The table gives Young's modulus, longitudinal speed of sound and transverse speed of sound for 6 crystals that contain vanadium, calculated with PET-OMAD-S in UPET 0.3.1.

| crystal | structure | Young's modulus (GPa) | longitudinal speed of sound (km/s) | transverse speed of sound (km/s) |
|---|---|---|---|---|
| Ti3VWC5 | R3m | 402 | 8.07 | 4.620 |
| TiVSi2 | Cmmm | 156 | 6.92 | 3.492 |
| TaV4Si3 | I4/mcm | 267 | 6.74 | 3.817 |
| VMo | Cmmm | 169 | 5.88 | 2.669 |
| ZrVRe | Imma | 120 | 4.65 | 1.984 |
| Li2VCuS4 | P-42m | 19 | 3.44 | 1.780 |

At the top of the range in Young's modulus stands Ti3VWC5, with 402 GPa. At the bottom stands Li2VCuS4, with 19 GPa. On the whole, the transverse speed of sound is higher where the Young's modulus is higher. VMo and TiVSi2 are an exception. The Young's modulus of VMo, 169 GPa, exceeds that of TiVSi2, 156 GPa, yet the transverse speed of sound of VMo is lower: 2.669 km/s against 3.492 km/s.